**Point defects in crystals that contain oxygen: calculated maximum gap near the Fermi level and maximum atomic spin moment**

The table lists the maximum gap near the Fermi level and maximum atomic spin moment of 16 point defects in crystals that contain oxygen, as calculated with r2SCAN in VASP 6.6.1.

```
crystal  crystal structure                            defect  max. gap near the Fermi level (eV)  max. spin moment of an atom (μB)
Na2MoO4             spinel         V-doped, cell of 56 atoms                                 4.4                               0.2
Sc2O3                 C2/m         N-doped, cell of 30 atoms                                 2.3                               0.5
SnSiO4              C222_1        Ga-doped, cell of 24 atoms                                 3.6                               0.1
Mg2ZnO3              P-3m1        Ag-doped, cell of 24 atoms                                 1.8                               0.5
ZrO2                Pca2_1                           6.25% N                                 2.2                               0.6
BeTeO4                 I-4      Te vacancy, cell of 29 atoms                                 1.8                               0.4
BaSrO2               P-6m2         P-doped, cell of 36 atoms                                 1.4                               0.3
ScTaO4                P2/c                            25% Hf                                 4.4                               0.2
Al2O3                 R-3c        Hg-doped, cell of 70 atoms                                 4.8                               0.2
MnCO3                 R-3c  F interstitial, cell of 41 atoms                                 1.4                               4.6
CsClO3                 R3m        Te-doped, cell of 35 atoms                                 4.4                               0.2
MgSiO3                C2/c        Au-doped, cell of 40 atoms                                 2.4                               0.6
VSeO4               P2_1/c      Se vacancy, cell of 47 atoms                                 1.0                               1.0
MgAl2O4               Cmcm        Fe-doped, cell of 42 atoms                                 1.4                               3.6
TiNiO3                 R-3                          12.5% Cu                                 1.4                               1.6
SrWO4               I4_1/a                           12.5% N                                 2.6                               0.5
```

For the F interstitial in MnCO3 a maximum atomic spin moment of 4.6 μB was obtained, the largest in the set, and for Ga-doped SnSiO4 one of 0.1 μB, the smallest. Where the maximum gap near the Fermi level is larger, the maximum atomic spin moment is mostly smaller. Against the trend, a larger maximum gap near the Fermi level is found for Au-doped MgSiO3 than for P-doped BaSrO2 (2.4 eV and 1.4 eV), whereas the maximum atomic spin moment of Au-doped MgSiO3 is larger: 0.6 μB, compared with 0.3 μB.